**Crystals of space group P4/mmm: net spin moments per atom**

For 10 crystals of space group P4/mmm, the net spin moments per atom were calculated with LDA using GPAW. The results are collected in the following table. The crystal structures had been relaxed with PBE beforehand. The column for mean atomic mass requires no calculation, since it is determined by the chemical formula.

```
crystal,mean atomic mass (u),net moment per atom (μB)
MnIr,124,0.000
Al4CoRhIr2,82,0.034
Al2CoPt,77,0.151
MnAl2Ag,54,0.466
AlCo2Ir,84,0.533
TiCrN2,32,0.595
Mn6GeSnC2,54,0.603
HfCrN2,65,0.698
ZrCrN2,43,0.707
BeFeNi2,46,0.755
```

As a rule, though not without exceptions, a higher mean atomic mass is accompanied by a smaller net spin moment per atom. A counterexample is provided by AlCo2Ir and Al2CoPt. The former has the higher mean atomic mass, 84 u as opposed to 77 u, but the larger net spin moment per atom, 0.533 μB as opposed to 0.151 μB.

The crystals BeFeNi2 and MnIr mark the two ends of the range in net spin moment per atom, with 0.755 μB and 0.000 μB, respectively. Descending one group of the periodic table in the series TiCrN2 0.595 μB, ZrCrN2 0.707 μB, HfCrN2 0.698 μB, the net spin moment per atom follows no uniform direction.